## Electron affinity and minimum direct gap of films with (100) faces that contain oxygen

Here are 9 films with (100) faces that contain oxygen. The electron affinity and minimum direct gap in each row come from r2SCAN calculations run in the unnamed plane-wave code.

```
crystal          crystal structure                     film  electron affinity (eV)  minimum direct gap (eV)
GeO2(100)                   rutile                   13.3 Å                   5.921                    2.827
Hf2Ti2TeO7(100)                  –  12 Å, Te at the surface                   4.630                    0.605
Mg5Zn2O7(100)                 C2/m                    9.4 Å                   2.174                    3.399
TiO2(100)                     Pbcn                    9.1 Å                   5.262                    2.848
HfTiO4(100)                      –   12 Å, O at the surface                   3.605                    3.968
CsRbO2(100)                   Imm2                    8.4 Å                   0.551                    1.416
Ba2Cu2O3(100)                 C2/m                    6.5 Å                   1.417                    2.035
KLaTiO4(100)                P4/nmm                    5.7 Å                   1.659                    2.981
SiO2(100)                 P4_32_12                    5.0 Å                   2.272                    6.700
```

The minimum direct gap ranges from 0.605 eV for Hf2Ti2TeO7(100) up to 6.700 eV for SiO2(100). No clear link between the minimum direct gap and the electron affinity shows up in these rows.